Table of Young's modulus and formation energy for crystals that contain aluminium

Calculated data: Young's modulus and formation energy of 11 crystals that contain aluminium. Method: MACE-MPA-0. Program: MACE 0.3.16.

| crystal | structure | Young's modulus (GPa) | formation energy (eV/atom) |
|---|---|---|---|
| Al3InSbAs3 | Cm | 72.9 | -0.329 |
| Al2Ni7Pb2 | P-6m2 | 77.8 | -0.042 |
| AlGa2BAs4 | Cm | 91.2 | -0.161 |
| AlGa2As2N | Imm2 | 94.7 | -0.386 |
| Al5As4P | I-4m2 | 97.0 | -0.510 |
| Eu2Al5GaPt2 | Amm2 | 97.2 | -0.785 |
| TiAlCoNi | P4mm | 169.7 | -0.539 |
| Al3Ni2Rh | C2/m | 180.7 | -0.785 |
| Gd2AlGaO6 | C2/m | 186.4 | -2.950 |
| NbAlCo2 | P4/mmm | 228.8 | -0.373 |
| Y6ScAlN8 | P2/m | 255.2 | -1.588 |

Formation energy and Young's modulus tend to move in opposite directions. Where the formation energy is higher, the Young's modulus is mostly lower. NbAlCo2 goes against this: its formation energy is higher than that of Eu2Al5GaPt2 (-0.373 eV/atom against -0.785 eV/atom), yet its Young's modulus is higher (228.8 GPa against 97.2 GPa).

Not every crystal here is known to be makeable. Some are only hypothetical.